The table lists band gaps for 11 crystals of two elements, calculated with PBE in CP2K. Atomic masses were taken from the formulas. They are not calculation output.

| crystal | band gap (eV) | mean atomic mass (u) |
|---|---|---|
| NbW (rock salt) | 0.00 | 138.4 |
| CsI (rock salt) | 3.89 | 129.9 |
| AgBr (CsCl type) | 0.13 | 93.9 |
| ScCu (CsCl type) | 0.00 | 54.3 |
| AsP (R3m) | 0.01 | 52.9 |
| GeSe (zinc blende) | 0.20 | 75.8 |
| CaSe (zinc blende) | 3.10 | 59.5 |
| RuN (zinc blende) | 0.00 | 57.5 |
| Li2Se (antifluorite) | 3.30 | 31.0 |
| TiPd (CsCl type) | 0.00 | 77.1 |
| TiO2 (Imma) | 1.78 | 26.6 |

Mean band gap: 2.20 eV for the 3 crystals that contain selenium, 0.73 eV for the rest. No clear link between mean atomic mass and band gap appears in these data.